Here we have 16 crystals of space group R-3m that contain nitrogen, and for each one the bulk modulus, elastic constant C44 and Poisson's ratio were calculated with PET-MAD-S 1.6, using UPET.

```
crystal,bulk modulus (GPa),C44 (GPa),Poisson's ratio
MgSn3C4N8,64.90,16.8,0.34
Cd2NF,97.61,17.7,0.37
MgZn3C4N8,113.72,19.4,0.35
YInN2,185.01,67.4,0.30
Zr3Ge3N8,211.38,73.7,0.33
Nb3N2,231.28,74.1,0.37
YGa4N5,226.00,101.0,0.29
Sc4GaN5,212.28,121.3,0.23
Sc4InN5,197.06,126.3,0.21
HfGe5N8,226.87,140.0,0.23
YAl4N5,222.18,150.0,0.22
SiGe5N8,244.04,158.3,0.20
Al4GaN5,242.32,160.2,0.19
Zr7C3N4,215.36,167.1,0.22
Zr2HfTi2N5,223.11,178.9,0.24
Ti5C2N3,259.23,192.0,0.23
```

There is a tendency here: where the bulk modulus is higher, the elastic constant C44 is usually higher too. The tendency does not hold for every pair. Nb3N2 has the higher bulk modulus (231.28 GPa against 215.36 GPa for Zr7C3N4), yet its elastic constant C44 of 74.1 GPa is lower than that of Zr7C3N4, at 167.1 GPa.